The table below lists the density, lattice parameter a and density of states near the Fermi level of 6 crystals of space group P-31m. All values were calculated with TM in VASP 6.6.1.

| crystal | density (g/cm³) | a (Å) | DOS within 0.2 eV of the Fermi level (states/eV per atom) |
|---|---|---|---|
| SrPd2O6 | 5.270 | 5.1669 | 1.1 |
| SrPt2O6 | 7.485 | 5.2644 | 1.1 |
| W2Si | 12.544 | 5.7661 | 0.4 |
| W2Ge | 13.350 | 5.5415 | 0.5 |
| Ta2C | 15.117 | 5.3854 | 0.4 |
| W2C | 16.918 | 5.2107 | 0.6 |

The largest lattice parameter a in the table is found for W2Si (5.7661 Å), and the smallest lattice parameter a for SrPd2O6 (5.1669 Å). It can be seen that density of states near the Fermi level and lattice parameter a mostly run in opposite directions: the crystals with a higher density of states near the Fermi level usually have a smaller lattice parameter a. The trend does not hold everywhere. Compared with W2C, SrPt2O6 has a higher density of states near the Fermi level (1.1 states/eV per atom against 0.6 states/eV per atom), but its lattice parameter a is larger (5.2644 Å against 5.2107 Å). If only the 3 crystals that contain tungsten are considered, a mean lattice parameter a of 5.5061 Å is obtained, compared with 5.2722 Å for the remaining crystals. A single element is replaced by the next one down its group in the series W2C 5.2107 Å, W2Si 5.7661 Å, W2Ge 5.5415 Å. Here the lattice parameter a does not change in one direction throughout.